### Band gap, density and maximum zone-centre phonon frequency without LO shift of crystals that contain lanthanum

The table below lists band gap, density and maximum zone-centre phonon frequency without LO shift for 12 crystals that contain lanthanum. All values were calculated with r2SCAN in the unnamed plane-wave code.

```
crystal              band gap (eV)  density (g/cm³)  max. phonon at Γ, no LO shift (cm⁻¹)
La2CdCu (P4/mmm)              0.00             6.96                                109.01
LaInCu2 (Heusler)             0.00             7.86                                151.44
LaSn3 (Cu3Au type)            0.00             7.44                                141.28
La2ZnSiO6 (R-3)               4.64             6.90                                761.18
Cs2LiLaF6 (Fm-3m)             7.40             4.83                                438.94
La2BiClF2 (P4mm)              0.47             6.81                                276.76
La5Pb3Cl (P6_3/mcm)           0.00             7.82                                200.89
LaAgO2 (R-3m)                 3.31             5.95                                575.37
Ba2LaSbO6 (Fm-3m)             4.94             6.44                                750.34
LaLuS3 (Pnma)                 2.63             5.59                                349.60
La4N3F3 (P2/m)                1.29             6.13                                554.71
LaRhSi3 (I4mm)                0.00             6.01                                360.68
```

- Crystals with a higher maximum zone-centre phonon frequency without LO shift mostly have a larger band gap as well. It is a tendency, not a strict rule.
- La2ZnSiO6 is one case that doesn't fit. Its maximum zone-centre phonon frequency without LO shift of 761.18 cm⁻¹ is higher than the 438.94 cm⁻¹ of Cs2LiLaF6. Its band gap of 4.64 eV is smaller than the 7.40 eV of Cs2LiLaF6.
- Likewise, LaRhSi3 and La2BiClF2 do not follow it. For maximum zone-centre phonon frequency without LO shift, LaRhSi3 comes out at 360.68 cm⁻¹ and La2BiClF2 at 276.76 cm⁻¹, so LaRhSi3 has the higher maximum zone-centre phonon frequency without LO shift. For band gap, LaRhSi3 gives 0.00 eV and La2BiClF2 gives 0.47 eV, so the band gap of LaRhSi3 is smaller.